Net spin moment per atom outside the frozen 4f shells, volume per atom and formation energy of crystals that contain terbium

Below are the net spin moment per atom outside the frozen 4f shells, volume per atom and formation energy of 17 crystals that contain terbium. They come from PBE+U calculations in VASP. The mean atomic mass is not a calculated result. It follows from the formula.

| crystal | net moment per atom, without frozen 4f (μB) | volume per atom (Å³) | mean atomic mass (u) | formation energy (eV/atom) |
|---|---|---|---|---|
| Tb2V2Tl2O7 (P-3m1) | 0.000 | 17.2 | 72 | −2.35 |
| EuTb2Pd3 (Pnma) | 1.188 | 23.9 | 132 | −0.79 |
| TbMn4Co3O12 (Im-3) | 1.100 | 10.3 | 37 | −1.95 |
| TbFe2SnO6 (Amm2) | 0.000 | 13.3 | 49 | −2.15 |
| Gd3Tb5Ni2Ag2 (F-43m) | 0.000 | 25.3 | 133 | −0.26 |
| BaTbCr2O6 (P-1) | 0.000 | 12.0 | 50 | −2.84 |
| CaTb2FeO5 (I4/mcm) | 0.000 | 13.3 | 55 | −3.09 |
| Gd3Tb2Pt3 (P6_3/mcm) | 2.816 | 24.9 | 172 | −0.94 |
| SrTbMn4O7 (Cc) | 0.077 | 14.3 | 44 | −2.50 |
| GdTbOs2Sn4 (Immm) | 0.000 | 23.7 | 146 | −0.26 |
| CaTb3Mn4O12 (Pm) | 0.750 | 11.5 | 46 | −2.92 |
| Ca3TbMn4O12 (Pm) | 0.650 | 11.0 | 35 | −2.66 |
| Tb2MnZn2O7 (P-42_1m) | 0.250 | 13.1 | 51 | −2.56 |
| Gd2Tb2Ni3 (P-3) | 2.134 | 22.0 | 115 | −0.29 |
| TbCrTeO6 (P-31c) | 0.333 | 12.8 | 48 | −2.54 |
| Ba5TbV4O15 (P1) | 0.120 | 13.8 | 52 | −3.01 |
| LiTb4CrO8 (Cmmm) | 0.000 | 11.9 | 59 | −3.36 |

We find no clear link between formation energy and net spin moment per atom outside the frozen 4f shells in these crystals. For the 12 crystals that contain oxygen, the net spin moment per atom outside the frozen 4f shells averages 0.273 μB. The remaining crystals average 1.228 μB.